I ran r2SCAN+rVV10 calculations in the unnamed code for 19 crystals of three elements, and the table collects the resulting elastic constant C11, formation energy and volume per atom.

```
crystal                    C11 (GPa)  formation energy (eV/atom)  volume per atom (Å³)
MgGeO3 (R-3)                  387.96                     -2.4089                   9.6
InBO3 (R-3c)                  344.58                     -2.3393                  10.4
BaTiO3 (cubic perovskite)     326.78                     -3.4882                  12.6
ZnBe3O4 (I-42m)               314.95                     -2.6036                   7.9
Be3CoO4 (I-42m)               309.55                     -2.4446                   7.9
MoSeS (R3m)                   208.31                     -0.9056                  19.3
W3MoSe8 (P-6m2)               198.80                     -0.6498                  20.7
CaPd5Se (P4/mmm)              170.44                     -0.4466                  16.8
WTeSe (P6_3mc)                169.62                     -0.3202                  23.0
Yb3SnO (Pm-3m)                146.91                     -1.8375                  21.2
W3MoTe8 (P-6m2)               136.67                     -0.1390                  25.7
MgSiP2 (I-42d)                130.73                     -0.5182                  20.7
BaSnO2 (P4mm)                 112.58                     -2.1408                  18.0
MgSiAs2 (I-42d)               107.58                     -0.4092                  23.2
TiAsCl (P3m1)                 106.18                     -1.1291                  21.5
AgAu3O2 (R-3m)                 99.12                     -0.0420                  17.4
Hf3Te5Se (R3)                  88.17                     -1.0683                  30.1
SnSb2O6 (R3)                   80.11                     -1.3739                  14.5
CdPbI4 (P3m1)                  33.71                     -0.9821                  38.8
```

Crystals with a larger volume per atom tend to have a lower elastic constant C11, though this is a tendency rather than a strict rule. WTeSe and SnSb2O6 are a case where the trend breaks. Although WTeSe has the larger volume per atom, at 23.0 Å³ versus 14.5 Å³, its elastic constant C11 is higher, at 169.62 GPa versus 80.11 GPa. Among the crystals, 9 contain oxygen. Their average elastic constant C11 is 235.84 GPa, against 135.02 GPa for the rest of the table.